For 17 crystals that contain arsenic, the densities were calculated with MACE-MPA-0, using MACE, and are collected in the table. Values of mean atomic mass are taken from the formula and were not calculated.

\begin{tabular}{lrr}
\hline
crystal & mean atomic mass (u) & density (g/cm³) \\
\hline
NiAs2 (fluorite) & 69.5 & 6.741 \\
CaCdAsH (P4/mmm) & 57.1 & 4.724 \\
NaSn2As2 (R-3m) & 82.1 & 5.179 \\
Li4ZnCd3As4 (P-43m) & 60.8 & 4.960 \\
GaInAsP (Cm) & 72.6 & 4.792 \\
SrPd2As2 (I4/mmm) & 90.1 & 7.352 \\
TiMnBiAs (P3m1) & 96.7 & 7.994 \\
Al3In2As5 (C2) & 68.5 & 4.442 \\
Nb2AsP (Cc) & 72.9 & 7.360 \\
Al5SbAs3P (Imm2) & 51.2 & 3.566 \\
Re4As6S3 (R3m) & 99.3 & 8.499 \\
CaPd2As2 (I4/mmm) & 80.6 & 6.899 \\
AlInAsP (Cm) & 61.9 & 4.146 \\
InNi6As (P4/mmm) & 67.7 & 9.146 \\
BaMg2As2 (I4/mmm) & 67.2 & 4.232 \\
In2AsBr3 (P4/mmm) & 90.7 & 4.973 \\
BSbAsP (R3m) & 59.6 & 4.848 \\
\hline
\end{tabular}

Where the density is higher, the mean atomic mass is usually higher too. One exception is given by InNi6As and In2AsBr3, with values of density of 9.146 g/cm³ and 4.973 g/cm³ and values of mean atomic mass of 67.7 u and 90.7 u. Here the crystal with the higher density, InNi6As, has the lower mean atomic mass.

Although its atoms are heavier on average than those of InNi6As, In2AsBr3 is the less dense crystal. Each atom takes up more room (30.3 Å³ against 12.3 Å³), and density is the mean atomic mass divided by the volume per atom. A further exception is given by Li4ZnCd3As4 and Al3In2As5: the density of Li4ZnCd3As4 is higher (4.960 g/cm³ against 4.442 g/cm³), yet its mean atomic mass is lower (60.8 u against 68.5 u). A volume per atom of 25.6 Å³ is found for Al3In2As5, against 20.4 Å³ for Li4ZnCd3As4. Because density is mean atomic mass over volume per atom, this larger volume makes Al3In2As5 the less dense of the two, even with its heavier atoms. For Li4ZnCd3As4 and In2AsBr3, the values of density lie close together (4.960 g/cm³, 4.973 g/cm³), whereas those of mean atomic mass do not (60.8 u, 90.7 u).